Using the unnamed code with PBEsol, we calculated the density of states near the Fermi level and change in volume per atom of 10 point defects in crystals that contain aluminium. The table summarizes the values.

| crystal | crystal structure | defect | DOS within 0.4 eV of the Fermi level (states/eV per atom) | change in volume (%) |
|---|---|---|---|---|
| Al4Ga3As4N3 | Imm2 | 12.5% Si | 0.16 | -0.12 |
| Ti6AlSiC4 | P-6m2 | B-doped, cell of 48 atoms | 0.31 | 0.62 |
| MnAl12 | Im-3 | Cd-doped, cell of 26 atoms | 0.32 | 1.25 |
| AlRh | CsCl type | Co-doped, cell of 32 atoms | 0.34 | -0.77 |
| AlPt2 | Pnma | 6.25% Pd | 0.36 | -0.13 |
| Ti2AlC | P6_3/mmc | V-doped, cell of 32 atoms | 0.39 | -0.97 |
| Al5Ni3 | C2/m | 8.33% Fe | 0.45 | 0.07 |
| AlPt3 | P4/mbm | Ga-doped, cell of 32 atoms | 0.53 | 0.16 |
| TiTaAl2 | P4/mmm | Ga-doped, cell of 32 atoms | 0.61 | -0.22 |
| NbAl2Ni | I-4m2 | Ga-doped, cell of 36 atoms | 0.80 | -0.07 |

Knowing the change in volume per atom of a crystal in this table says little about its density of states near the Fermi level. The change in volume per atom ranges from -0.97 % for V-doped Ti2AlC to 1.25 % for Cd-doped MnAl12.